## Calculated substitution energy and density of states near the Fermi level for germanium-doped crystals

We calculated the substitution energy and density of states near the Fermi level of 7 germanium-doped crystals with PBEsol, using GPAW, and collect the values below.

| crystal | crystal structure | defect | substitution energy (eV) | DOS within 0.4 eV of the Fermi level (states/eV per atom) |
|---|---|---|---|---|
| GaMo3 | Pm-3n | Ge-doped, cell of 32 atoms | -0.1 | 0.457 |
| Ti2NbAl12Mo | Pmmm | Ge-doped, cell of 32 atoms | -0.1 | 0.301 |
| AlNi4As3 | P-6m2 | Ge-doped, cell of 32 atoms | 0.1 | 0.524 |
| TaSiAs | P4/nmm | Ge-doped, cell of 24 atoms | 0.5 | 0.244 |
| AlCu | C2/m | Ge-doped, cell of 30 atoms | 0.7 | 0.227 |
| WP2 | Cmc2_1 | Ge-doped, cell of 36 atoms | 1.0 | 0.207 |
| Mg2AsH | P4/mmm | Ge-doped, cell of 32 atoms | 1.4 | 0.126 |

No crystal in the table exceeds the density of states near the Fermi level of Ge-doped AlNi4As3, and none falls below that of Ge-doped Mg2AsH. In most pairs of crystals, the one with the higher substitution energy has the lower density of states near the Fermi level. Ge-doped AlNi4As3 and Ge-doped Ti2NbAl12Mo go against this tendency. Ge-doped AlNi4As3 has the higher substitution energy (0.1 eV against -0.1 eV), yet its density of states near the Fermi level, 0.524 states/eV per atom, is higher than that of Ge-doped Ti2NbAl12Mo, 0.301 states/eV per atom. The pure elements serve as the source and sink of atoms for the defect energies, and the defects carry no charge.